For 7 crystals of three elements we have calculated the mean nearest-neighbour distance, electron–phonon coupling constant, c-axis phonon-limited resistivity at 300 K and electron mean free path at 300 K with PBEsol, and the runs were done in the unnamed plane-wave code. The results are tabulated below.

```
crystal,structure,mean nearest-neighbour distance (Å),electron–phonon coupling λ,c-axis phonon-limited resistivity at 300 K (μΩ cm),electron mean free path at 300 K (nm)
NbIrRu2,P4/mmm,2.7283,0.6,10.06,7.1
AlCu2Ru,P-3m1,2.5755,0.5,26.03,4.6
ZrNiGe2,P4/nmm,2.5521,0.3,40.85,6.0
TaNbSi4,P4/mmm,2.6670,0.3,12.68,12.4
BaRu2As2,I4/mmm,2.6131,0.2,29.29,10.6
Al4Ni5Cu,P4/mmm,2.4577,0.2,8.96,17.1
NiPdGe,P4/nmm,2.3846,0.1,12.51,25.3
```

On the whole, crystals with a larger mean nearest-neighbour distance also have a larger electron–phonon coupling constant. The tendency is not without exceptions. Compare BaRu2As2 and ZrNiGe2. Although BaRu2As2 has the larger mean nearest-neighbour distance (2.6131 Å, with 2.5521 Å for ZrNiGe2), its electron–phonon coupling constant is smaller, at 0.2 against 0.3. The mean nearest-neighbour distance is largest for NbIrRu2 (2.7283 Å) and smallest for NiPdGe (2.3846 Å).